This table holds calculated shear modulus and Poisson's ratio for 19 crystals that contain rhodium. The calculations used PBEsol and were run in GPAW.

```
crystal,structure,shear modulus (GPa),Poisson's ratio
MnRh,CsCl type,94.9,0.301
TaRh3,Cu3Au type,167.2,0.259
Rh2Sb,antifluorite,55.5,0.360
NbRh3,Cu3Au type,163.1,0.256
LaRh3B,Pm-3m,70.1,0.330
NbRhIr2,P4/mmm,202.0,0.242
Sc4Ag3Rh,Im-3m,38.9,0.337
NbRhPb,half-Heusler,55.1,0.346
ZnRh,CsCl type,81.8,0.318
MgRh,CsCl type,61.4,0.292
Al2FeRh,Heusler,115.3,0.259
AlNiRhRu,F-43m,89.7,0.320
NbCo2Rh,P4/mmm,149.8,0.264
TiAl2Rh,P3m1,59.4,0.295
AlRh,CsCl type,96.0,0.301
Fe2CoRh,Heusler,79.4,0.339
Fe2CoRh,P4/mmm,91.6,0.320
Al2RhOs,Heusler,129.2,0.263
Sc4AgRh3,Im-3m,34.1,0.385
```

Crystals with a higher shear modulus mostly have a lower Poisson's ratio. Against this trend, Fe2CoRh (P4/mmm) has a Poisson's ratio of 0.320, which is higher than the 0.292 of MgRh, although its shear modulus of 91.6 GPa is higher than the 61.4 GPa of MgRh. In this set, Sc4AgRh3 has the highest Poisson's ratio and NbRhIr2 the lowest Poisson's ratio, with values of 0.385 and 0.242.